Lattice parameter b and lattice parameter a for a set of crystals of space group Cmc2_1 that contain nitrogen

This table holds calculated lattice parameter b and lattice parameter a for 6 crystals of space group Cmc2_1 that contain nitrogen. The method is PBE, the program ABINIT.

| crystal | b (Å) | a (Å) |
|---|---|---|
| Al3P2N | 6.2462 | 10.9404 |
| Hf2N2O | 6.3924 | 10.9120 |
| AlIn2N3 | 5.9276 | 10.2997 |
| Ti2N2O | 6.0555 | 10.0788 |
| Ge2N2O | 5.8324 | 9.4133 |
| Si2N2O | 5.5503 | 8.9581 |

A larger lattice parameter b tends to go with a larger lattice parameter a. Compare Hf2N2O with Al3P2N: lattice parameter b 6.3924 Å against 6.2462 Å, lattice parameter a 10.9120 Å against 10.9404 Å. The lattice parameter b of Hf2N2O is larger, and still its lattice parameter a is smaller. The largest lattice parameter a in the table belongs to Al3P2N, 10.9404 Å, the smallest to Si2N2O, 8.9581 Å.